Logged here are 10 crystals that contain oxygen with their minimum optical phonon frequency, longitudinal speed of sound and elastic constant C33, computed at the PET-OMAD-S level using UPET 0.3.1.

```
crystal   structure  min. optical phonon at Γ (cm⁻¹)  longitudinal speed of sound (km/s)  C33 (GPa)
WPbO4        I4_1/a                            48.96                               3.442      88.78
GeO2       P4_12_12                            66.23                               3.575      40.52
CrW3O12         R-3                          -383.19                               4.119     120.61
TiAg2WO6         R3                            72.07                               4.864     207.09
CuRhO2         R-3m                           127.61                               5.620     415.29
CaCdC2O6        R-3                            99.04                               5.895      90.55
NaRhO2         R-3m                           172.57                               5.925     151.96
WO3          P6/mmm                          -211.37                               7.128     567.76
CaTiO3          R-3                           178.87                               7.700     197.90
ScBO3          R-3c                           185.55                               8.818     196.76
```

Minimum optical phonon frequency and longitudinal speed of sound broadly go together here: a higher minimum optical phonon frequency usually comes with a higher longitudinal speed of sound. TiAg2WO6 goes against this: its minimum optical phonon frequency is higher than that of WO3 (72.07 cm⁻¹ against -211.37 cm⁻¹), yet its longitudinal speed of sound is lower (4.864 km/s against 7.128 km/s). WPbO4 and CrW3O12 are a further exception: WPbO4 has the higher minimum optical phonon frequency (48.96 cm⁻¹ against -383.19 cm⁻¹), yet its longitudinal speed of sound is lower, at 3.442 km/s against 4.119 km/s. Mean minimum optical phonon frequency: -118.38 cm⁻¹ for the 4 crystals that contain tungsten, 138.31 cm⁻¹ for all the others. The minimum optical phonon frequency is highest for ScBO3 (185.55 cm⁻¹) and lowest for CrW3O12 (-383.19 cm⁻¹).

In the table below, any negative phonon frequency is an imaginary one. Where one appears, the structure is not stable as it stands.